## Calculated minimum direct gap and electron affinity of sheets that contain bismuth

For 8 sheets that contain bismuth, the minimum direct gap and electron affinity were computed with HSE06@PBE using GPAW 26.7.0, and the results are given in the table. The geometries come from an earlier relaxation with PBE+D3(BJ).

```
crystal,form,minimum direct gap (eV),electron affinity (eV)
BiSbTe3,"turned 180°, Te over a deeper Te",0.8,4.12
BiSb3Te5Se,2 layers,0.6,4.22
BiClO,single layer,4.7,4.39
LaBiS2O,2 layers,1.0,4.40
BiIO,3 layers,2.7,4.53
Bi2TeSe2,2 layers,1.2,4.58
Bi2Se3,3 layers,0.7,4.98
Bi2S3,"turned 180°, S over S",1.7,5.08
```

Values of the minimum direct gap extend from 4.7 eV in the case of BiClO to 0.6 eV in the case of BiSb3Te5Se. No clear relation between the electron affinity and the minimum direct gap is apparent in this table. Although the electron affinity of BiClO (4.39 eV) is close to that of LaBiS2O (4.40 eV), the two crystals differ markedly in minimum direct gap, with 4.7 eV and 1.0 eV. Averaged over the 3 crystals that contain oxygen, the minimum direct gap is 2.8 eV. The remaining crystals give a mean of 1.0 eV.